**Table of band gap, density and mean nearest-neighbour distance for crystals of space group I4/m that contain oxygen**

The band gap, density and mean nearest-neighbour distance reported here for 9 crystals of space group I4/m that contain oxygen are calculated values. I obtained them with r2SCAN, as implemented in GPAW 26.7.0, and list them in the table. Unlike the other columns, the mean atomic mass is not a result of the calculations but is fixed by the formula. Whether all of these crystals can be prepared is not addressed by calculations of this type, and several of them have so far been proposed only on paper.

```json
[
  {"crystal": "Sr2HfPbO6", "mean atomic mass (u)": 66, "band gap (eV)": 3.1, "density (g/cm³)": 7.70, "mean nearest-neighbour distance (Å)": 2.1864},
  {"crystal": "ZnCd4O5", "mean atomic mass (u)": 60, "band gap (eV)": 0.2, "density (g/cm³)": 7.97, "mean nearest-neighbour distance (Å)": 2.2205},
  {"crystal": "Ba2CaWO6", "mean atomic mass (u)": 59, "band gap (eV)": 3.3, "density (g/cm³)": 6.62, "mean nearest-neighbour distance (Å)": 2.1480},
  {"crystal": "Sr2RuPbO6", "mean atomic mass (u)": 58, "band gap (eV)": 0.0, "density (g/cm³)": 7.01, "mean nearest-neighbour distance (Å)": 2.1166},
  {"crystal": "Sr2HfRuO6", "mean atomic mass (u)": 55, "band gap (eV)": 0.0, "density (g/cm³)": 7.09, "mean nearest-neighbour distance (Å)": 2.1209},
  {"crystal": "Sr2MgWO6", "mean atomic mass (u)": 48, "band gap (eV)": 3.4, "density (g/cm³)": 6.42, "mean nearest-neighbour distance (Å)": 2.0734},
  {"crystal": "Sr2TiRuO6", "mean atomic mass (u)": 42, "band gap (eV)": 0.0, "density (g/cm³)": 5.80, "mean nearest-neighbour distance (Å)": 2.1031},
  {"crystal": "Ca2TiRuO6", "mean atomic mass (u)": 33, "band gap (eV)": 0.0, "density (g/cm³)": 4.78, "mean nearest-neighbour distance (Å)": 2.0436},
  {"crystal": "Mg4ZnO5", "mean atomic mass (u)": 24, "band gap (eV)": 4.1, "density (g/cm³)": 4.28, "mean nearest-neighbour distance (Å)": 2.0975}
]
```

In this set, the mean nearest-neighbour distance is largest for ZnCd4O5 and smallest for Ca2TiRuO6, at 2.2205 Å and 2.0436 Å respectively. On the whole, the mean nearest-neighbour distance rises with the mean atomic mass: where the mean atomic mass is higher, the mean nearest-neighbour distance is mostly larger too. This does not hold for Sr2HfPbO6 and ZnCd4O5. Although Sr2HfPbO6 has the higher mean atomic mass (66 u against 60 u), its mean nearest-neighbour distance (2.1864 Å) is smaller than that of ZnCd4O5 (2.2205 Å).